Crystals of four elements and their calculated Poisson's ratio, Debye temperature and Young's modulus

Calculated values of the Poisson's ratio, Debye temperature and Young's modulus are reported here for 13 crystals of four elements. All calculations used MACE-MPA-0 as implemented in MACE.

| crystal | structure | Poisson's ratio | elastic Debye temperature (K) | Young's modulus (GPa) |
|---|---|---|---|---|
| Si6GeSnC6 | R3m | 0.28 | 637.90 | 209.30 |
| ZrTaNb4N6 | P3m1 | 0.31 | 631.83 | 425.95 |
| Sc4AlIn3N8 | Pm | 0.25 | 630.64 | 276.23 |
| Hf2V2WC5 | R-3m | 0.26 | 604.75 | 448.32 |
| NaLi7B4O10 | P1 | 0.27 | 548.09 | 67.37 |
| La2LuAlO6 | R3 | 0.33 | 377.88 | 135.08 |
| Mg3ZnCd2O6 | Cm | 0.36 | 363.61 | 84.96 |
| Al7Ir3WMo | P312 | 0.33 | 359.53 | 181.81 |
| CoNi2SiGe5 | Imm2 | 0.35 | 328.84 | 110.05 |
| ZnBeCdS3 | P3m1 | 0.32 | 315.83 | 68.22 |
| Mg8TeSeS6 | Pm | 0.35 | 295.92 | 44.39 |
| AlGaInSb3 | Cm | 0.29 | 220.78 | 58.53 |
| BeSnPb2Te4 | P2/m | 0.30 | 150.28 | 36.90 |

In terms of Young's modulus, Hf2V2WC5 (448.32 GPa) and BeSnPb2Te4 (36.90 GPa) mark the two ends of the range. In general, the Young's modulus is higher where the Debye temperature is higher, although the trend is not strict. Si6GeSnC6 and Hf2V2WC5 run against this tendency. The Debye temperature of Si6GeSnC6 is higher (637.90 K against 604.75 K), yet its Young's modulus is lower (209.30 GPa against 448.32 GPa). Si6GeSnC6 and ZrTaNb4N6 have nearly the same Debye temperature (637.90 K and 631.83 K) but clearly different values of Young's modulus (209.30 GPa and 425.95 GPa).